We calculated the Young's modulus, minimum optical phonon frequency and formation energy of 13 crystals of space group C222 with PET-OMat-S, using UPET 0.3.1, and collected the results in the table.

| crystal | Young's modulus (GPa) | min. optical phonon at Γ (cm⁻¹) | formation energy (eV/atom) |
|---|---|---|---|
| Ta2VSi6 | 311.4 | 119 | −0.458 |
| PdPtSn8 | 55.0 | 46 | −0.263 |
| TaW2Si6 | 324.3 | 135 | −0.328 |
| AlGa5As6 | 95.9 | 71 | −0.356 |
| Nb2VSi6 | 297.0 | 147 | −0.499 |
| Ga8AuSb | 26.3 | 26 | −0.034 |
| ZnPtSn8 | 40.3 | 40 | −0.116 |
| ZnFeSn8 | 52.5 | 37 | 0.034 |
| TiNb2Si6 | 283.9 | 134 | −0.539 |
| Cr3Si4As2 | 193.4 | 96 | −0.016 |
| V2Zn5In | 41.0 | 58 | 0.156 |
| TaMo2Si6 | 323.9 | 151 | −0.448 |
| HfNb2Si6 | 279.9 | 109 | −0.506 |

Crystals with a higher minimum optical phonon frequency mostly have a lower formation energy. An exception is TaW2Si6: its minimum optical phonon frequency is higher than that of HfNb2Si6 (135 cm⁻¹ against 109 cm⁻¹), yet its formation energy is higher (−0.328 eV/atom against −0.506 eV/atom). Averaged over the 3 crystals that contain zinc, the formation energy is 0.025 eV/atom. The remaining crystals average −0.345 eV/atom. V2Zn5In has the highest formation energy, 0.156 eV/atom, and TiNb2Si6 the lowest, −0.539 eV/atom.